# Calculated band gap, electron affinity and ionisation energy of films that contain silicon

For 9 films that contain silicon we calculated the band gap, electron affinity and ionisation energy with HSE06@PBE, using GPAW 26.7.0. The results are collected in the table below. The geometries were taken from earlier relaxations performed with PBE.

```
crystal	crystal structure	film	band gap (eV)	electron affinity (eV)	ionisation energy (eV)
SiS2(110)	I-42d	8.0 Å	3.47	4.058	7.5
Si2GeN4(010)	P2_1/m	6.0 Å	2.80	4.229	7.0
SiSn(10-10)	wurtzite	7.4 Å, H-capped	1.57	3.376	4.9
Si2Sn(010)	Imm2	12.4 Å, H-capped	1.17	3.591	4.8
Ge2SiN4(010)	P2_1/m	7.6 Å	2.11	4.625	6.7
K2SiF6(110)	Fm-3m	8.8 Å	8.76	1.366	10.1
SiC(110)	zinc blende	12.3 Å, H-capped	2.75	2.911	5.7
HfSiO4(110)	F-43m	8.7 Å	2.46	4.706	7.2
Si2CN4(100)	Aea2	11.1 Å	5.13	2.325	7.5
```

Of the crystals considered, K2SiF6(110) has the largest band gap, at 8.76 eV, whereas Si2Sn(010), at 1.17 eV, has the smallest. Broadly speaking, the band gap follows the ionisation energy: where one is higher, the other is usually larger. This tendency is not without exceptions. Ge2SiN4(010) has a higher ionisation energy than SiC(110) (6.7 eV against 5.7 eV), yet its band gap is smaller (2.11 eV against 2.75 eV).